## Crystals of space group I4mm: calculated net spin moment per atom, mean nearest-neighbour distance and degree of spin polarisation near the Fermi level

The table lists the net spin moment per atom, mean nearest-neighbour distance and degree of spin polarisation near the Fermi level of 7 crystals of space group I4mm. All values were calculated with PBE in VASP.

```
crystal    net moment per atom (μB)  mean nearest-neighbour distance (Å)  degree of spin polarisation (%)
NaLuVO4                        0.12                               1.9744                               88
NaLaVO4                        0.11                               2.0463                               87
LaYMnO4                        0.51                               2.0800                               64
CoCuRu                         0.17                               2.5026                                0
GdCo2GeSn                      1.42                               2.5222                                3
Fe2Co2Pd3                      1.46                               2.5583                               65
CoCuPt                         0.71                               2.5668                               62
```

Of the crystals listed, CoCuPt has the largest mean nearest-neighbour distance, at 2.5668 Å. The smallest mean nearest-neighbour distance belongs to NaLuVO4, at 1.9744 Å. Crystals with a larger mean nearest-neighbour distance tend to have a larger net spin moment per atom.

The trend does not hold for NaLaVO4 relative to NaLuVO4. The mean nearest-neighbour distance is larger for NaLaVO4 (2.0463 Å) than for NaLuVO4 (1.9744 Å). The net spin moment per atom of NaLaVO4 (0.11 μB) is nonetheless smaller than that of NaLuVO4 (0.12 μB). With 2.5583 Å and 2.5668 Å, the mean nearest-neighbour distances of Fe2Co2Pd3 and CoCuPt are close. Their net spin moments per atom of 1.46 μB and 0.71 μB are not.